# Calculated elastic constant C12, minimum optical phonon frequency and entropy at 298 K for crystals with the Heusler structure

PET-OMAD-S calculations with UPET were performed for 10 crystals with the Heusler structure, and the resulting elastic constant C12, minimum optical phonon frequency and entropy at 298 K are given in the table.

| crystal | C12 (GPa) | min. optical phonon at Γ (cm⁻¹) | entropy at 298 K (J/(K·mol of atoms)) |
|---|---|---|---|
| HfInAu2 | 131.69 | 85.52 | 49.01 |
| TiAlAu2 | 137.15 | 78.53 | 42.87 |
| HfZnCu2 | 120.96 | 140.60 | 37.97 |
| LiAg2Si | 80.73 | 99.02 | 34.76 |
| LiIn2Ru | 90.80 | 145.58 | 33.82 |
| LiZnCu2 | 91.56 | 130.64 | 31.99 |
| LiGa2Ru | 111.43 | 166.55 | 31.40 |
| Al2NiCu | 131.29 | 129.43 | 29.07 |
| LiAl2Ru | 101.08 | 226.03 | 23.69 |
| LiAl2Rh | 100.26 | 209.93 | 23.61 |

As a general tendency, crystals whose entropy at 298 K is higher have a lower minimum optical phonon frequency. This tendency is not followed by LiIn2Ru and Al2NiCu. Although the entropy at 298 K of LiIn2Ru is higher (33.82 J/(K·mol of atoms) against 29.07 J/(K·mol of atoms)), its minimum optical phonon frequency of 145.58 cm⁻¹ is higher than the 129.43 cm⁻¹ of Al2NiCu. With 49.01 J/(K·mol of atoms), the entropy at 298 K of HfInAu2 is the highest in the set. The lowest entropy at 298 K, 23.61 J/(K·mol of atoms), is calculated for LiAl2Rh.